# Comparing maximum atomic spin moments in crystals that contain antimony

We calculated the maximum atomic spin moments of 8 crystals that contain antimony with HSE06, using the unnamed plane-wave code. The results are shown in the table below. These calculations did not relax the structures themselves. The structures had already been relaxed with PBEsol. We should keep in mind that the mean atomic mass is not a calculated result. It is simply read off from the formula.

| crystal | mean atomic mass (u) | max. spin moment of an atom (μB) |
|---|---|---|
| BaMn2Sb2 (I4/mmm) | 98 | 4.185 |
| Gd4BiSbS4 (P4/mmm) | 109 | 7.026 |
| FeSbTeC (Pmn2_1) | 79 | 2.747 |
| KCrSbO3 (Imm2) | 43 | 2.535 |
| CrSbO3 (P4mm) | 44 | 2.326 |
| DyNiSb (half-Heusler) | 114 | 5.029 |
| VNiSbO6 (Cc) | 36 | 1.671 |
| VSn2SbO6 (Pmm2) | 51 | 0.717 |

There is a tendency in the table: where the mean atomic mass is higher, the maximum atomic spin moment is usually larger as well. It is a tendency, not a strict law, so some crystals may not follow it. VSn2SbO6 does not follow this pattern. Its mean atomic mass of 51 u is higher than the 43 u of KCrSbO3, yet its maximum atomic spin moment, 0.717 μB, is smaller than that of KCrSbO3 (2.535 μB). We can split the table into two groups. The 4 crystals that contain oxygen have an average maximum atomic spin moment of 1.812 μB, and the other crystals average 4.747 μB.